## Table of band gaps for crystals that contain lithium

For 11 crystals that contain lithium, the band gaps were calculated with revPBE+D3(BJ) using GPAW 26.7.0, and the results are given below. These calculations start from structures relaxed with another method, PBE. The mean atomic mass is not a calculated result but follows from the formula.

| crystal | mean atomic mass (u) | band gap (eV) |
|---|---|---|
| Li2SeO (P-6m2) | 27.2 | 0.0 |
| KLiBr3 (R-3c) | 57.1 | 0.0 |
| Li2AgSb (Cmcm) | 60.9 | 0.2 |
| Li6AgBiO6 (R-3m) | 32.5 | 0.7 |
| NaLi6BiO6 (R-3m) | 26.4 | 1.5 |
| RbLi6BiO6 (R-3m) | 30.9 | 1.6 |
| KLi6BiO6 (R-3m) | 27.6 | 1.6 |
| Li2MgPbP2O8 (P-3) | 31.1 | 4.9 |
| CaLi2MgP2O8 (P-3) | 19.2 | 5.8 |
| BaLi2MgP2O8 (P-3) | 26.1 | 5.9 |
| SrLi2MgP2O8 (P-3) | 22.6 | 5.9 |

The mean atomic mass generally runs against the band gap: a larger band gap mostly comes with a lower mean atomic mass. Against this tendency, Li2MgPbP2O8 combines a larger band gap than Li2SeO (4.9 eV against 0.0 eV) with a mean atomic mass that is higher (31.1 u against 27.2 u).